**Shear modulus and volume per atom in crystals of two elements**

This table covers 14 crystals of two elements. Its columns give the shear modulus and volume per atom. The numbers come from SevenNet-0 calculations run in SevenNet.

```
crystal     structure  shear modulus (GPa)  volume per atom (Å³)
Ag2Te          P2_1/c                   11                23.540
BeTe      zinc blende                   16                22.753
K2O      antifluorite                   15                22.573
ScCd        CsCl type                   13                22.297
ZrAs        rock salt                   44                20.581
GaAs        NiAs type                    5                19.792
ScP         rock salt                   47                18.839
NbMo3             P-1                   39                16.482
CoGe2        fluorite                   14                15.224
NbO2           rutile                   68                12.218
CoCu        CsCl type                   44                11.470
Cr3Fe4           C2/m                   43                11.299
CoNi8          I4/mmm                   81                10.834
MoB3             R-3m                  110                 9.247
```

Which crystal has the highest shear modulus? The answer is MoB3, with 110 GPa. The lowest shear modulus is found for GaAs, with 5 GPa. There is a tendency in the table. Crystals with a higher shear modulus generally show a smaller volume per atom. It holds for most crystals, but not necessarily for all. Take BeTe and GaAs as a counterexample. Their shear modulus values are 16 GPa and 5 GPa. Their volume per atom values are 22.753 Å³ and 19.792 Å³. So BeTe has the higher shear modulus, but its volume per atom is larger.